The band gaps of 10 crystals of space group P-6m2 were determined by HSEsol calculations in VASP and are presented below. The crystal structures were relaxed beforehand with r2SCAN+rVV10. The mean atomic mass is fixed by the chemical formula and therefore does not depend on the calculations.

| crystal | mean atomic mass (u) | band gap (eV) |
|---|---|---|
| HgSnTeSe | 131 | 0.00 |
| ScPbPI2 | 107 | 1.30 |
| GeSnTeSe | 99 | 0.71 |
| ScPbPBr2 | 89 | 1.63 |
| MgSnTeSe | 87 | 0.00 |
| ScPbPCl2 | 71 | 1.62 |
| B2SbN | 39 | 0.00 |
| B2AsN | 28 | 0.00 |
| B3AsN2 | 23 | 0.32 |
| B3PN2 | 15 | 0.30 |

The band gap and the mean atomic mass do not appear to be correlated in any systematic way for these crystals. For ScPbPCl2 1.62 eV, ScPbPBr2 1.63 eV, ScPbPI2 1.30 eV, the band gap follows no single direction across the steps down the group.